We calculated the minimum optical phonon frequency and mean nearest-neighbour distance of 9 crystals that contain tantalum with PBEsol, using VASP 6.6.1, and the results are listed below.

| crystal | structure | min. optical phonon at Γ (cm⁻¹) | mean nearest-neighbour distance (Å) |
|---|---|---|---|
| KTaO3 | R-3 | 94.87 | 2.0794 |
| TaNbN2 | Imm2 | 195.76 | 2.2150 |
| Ta4SiC3 | P6_3/mmc | 51.71 | 2.2520 |
| Ta2Al3Ni | R-3m | 123.72 | 2.5817 |
| TaTl3S4 | I-43m | 28.48 | 2.5846 |
| KNaTa2S6 | P4/mmm | -32.02 | 2.5931 |
| TaAl5CuMo | P4/mmm | 73.93 | 2.6732 |
| TaInPt | half-Heusler | 153.06 | 2.6810 |
| TaIr3 | Cu3Au type | 129.90 | 2.7473 |

TaIr3 comes out on top in mean nearest-neighbour distance, at 2.7473 Å, while KTaO3 sits at the bottom with 2.0794 Å. Knowing the mean nearest-neighbour distance of one of these crystals tells you little about its minimum optical phonon frequency. Compare Ta2Al3Ni and TaTl3S4. Their mean nearest-neighbour distance is close (2.5817 Å versus 2.5846 Å), while their minimum optical phonon frequency is not (123.72 cm⁻¹ versus 28.48 cm⁻¹). Negative values in this phonon table are the usual way of writing imaginary frequencies. If you see one, the structure is not stable as it stands.